Covered here: 10 films with (0001) faces, each with its mean nearest-neighbour distance and work function as calculated by r2SCAN in VASP 6.6.1.

```
crystal,crystal structure,film,mean nearest-neighbour distance (Å),work function (eV)
B(0001),R-3m,12.5 Å,1.72,4.81
Zr3N2(0001),R-3c,7.8 Å,2.15,4.45
GaP(0001),R-3m,19.1 Å,2.30,4.79
Cu(0001),hcp,10.3 Å,2.52,4.82
WMo2(0001),CdI2 type,10.9 Å,2.60,4.00
WSn2(0001),P6_222,10.0 Å,2.76,4.21
Te(0001),P3_121,9.9 Å,2.77,4.66
Ag(0001),P6_3/mmc,11.7 Å,2.90,4.43
Zr(0001),P6/mmm,11.4 Å,2.99,3.22
ScSn3(0001),P6_3/mmc,8.4 Å,3.06,3.86
```

Values of mean nearest-neighbour distance range from 1.72 Å for B(0001) up to 3.06 Å for ScSn3(0001). Crystals with a larger work function mostly have a smaller mean nearest-neighbour distance, though there are exceptions. Consider Cu(0001) and Zr3N2(0001). Although the work function of Cu(0001) is larger (4.82 eV against 4.45 eV), its mean nearest-neighbour distance is larger: 2.52 Å against 2.15 Å.